Here we collect 7 crystals of three elements together with their longitudinal speed of sound, refractive index, transverse speed of sound and Young's modulus. Every value was calculated with PBEsol, using VASP.

```
crystal	longitudinal speed of sound (km/s)	long-wavelength refractive index	transverse speed of sound (km/s)	Young's modulus (GPa)
MoTeO6 (P4mm)	8.2	2.403	4.756	273.9
Li4SeS (P4/mmm)	5.8	2.051	3.562	71.4
ZrCdO3 (R32)	5.7	2.247	2.550	113.1
MgTeO4 (Cmcm)	4.7	1.900	2.689	81.9
CdCS3 (R-3c)	4.6	2.817	2.239	50.5
NaAsSe2 (R3m)	4.0	3.801	2.228	58.9
K3LiI4 (Pm-3m)	2.6	1.777	1.435	17.5
```

Of all the crystals in the table, NaAsSe2 has the highest refractive index, 3.801, and K3LiI4 the lowest, 1.777. We find no clear connection between the refractive index and the Young's modulus of these crystals.